## Maximum gap near the Fermi level, change in volume per atom and distance to the site's neighbours across point defects in crystals that contain oxygen

Using Quantum ESPRESSO at the PBE level, we have calculated the maximum gap near the Fermi level, change in volume per atom and distance to the site's neighbours of 8 point defects in crystals that contain oxygen, and the table below sets them side by side.

<table>
<tr><th>crystal</th><th>crystal structure</th><th>defect</th><th>max. gap near the Fermi level (eV)</th><th>change in volume (%)</th><th>mean distance to neighbours (Å)</th></tr>
<tr><td>MgZnO2</td><td>P-6m2</td><td>Cl-doped, cell of 32 atoms</td><td>1.16</td><td>5.668</td><td>2.373</td></tr>
<tr><td>Ba2LaNbO6</td><td>C2/m</td><td>16.7% F</td><td>3.16</td><td>2.922</td><td>2.360</td></tr>
<tr><td>Zr2TiGeO8</td><td>Pmmm</td><td>16.7% La</td><td>1.75</td><td>3.142</td><td>2.326</td></tr>
<tr><td>KTaO3</td><td>P4/mmm</td><td>Cl-doped, −1% biaxial strain in the (001) plane, cell of 30 atoms</td><td>2.33</td><td>2.550</td><td>2.301</td></tr>
<tr><td>HfO2</td><td>P4_2/nmc</td><td>25% F, +0.5% biaxial strain in the (001) plane</td><td>3.61</td><td>1.112</td><td>2.273</td></tr>
<tr><td>NaCoO2</td><td>R-3m</td><td>7.14% Cl</td><td>0.61</td><td>5.326</td><td>2.231</td></tr>
<tr><td>LiTaO3</td><td>R3c</td><td>25% Hf</td><td>3.86</td><td>2.407</td><td>2.082</td></tr>
<tr><td>HfTiGe2O8</td><td>I-4m2</td><td>Al-doped, cell of 24 atoms</td><td>2.81</td><td>-0.137</td><td>1.777</td></tr>
</table>

The table suggests that the change in volume per atom generally runs against the maximum gap near the Fermi level: crystals whose maximum gap near the Fermi level is larger mostly have a change in volume per atom that is smaller. Looking closely, LiTaO3 with 25% Hf and Al-doped HfTiGe2O8 do not fit the pattern. The maximum gap near the Fermi level is 3.86 eV for LiTaO3 with 25% Hf and 2.81 eV for Al-doped HfTiGe2O8, while the change in volume per atom is 2.407 % for LiTaO3 with 25% Hf and -0.137 % for Al-doped HfTiGe2O8, so the change in volume per atom of LiTaO3 with 25% Hf is larger. In the table, LiTaO3 with 25% Hf has the largest maximum gap near the Fermi level and NaCoO2 with 7.14% Cl the smallest, with values of 3.86 eV and 0.61 eV respectively.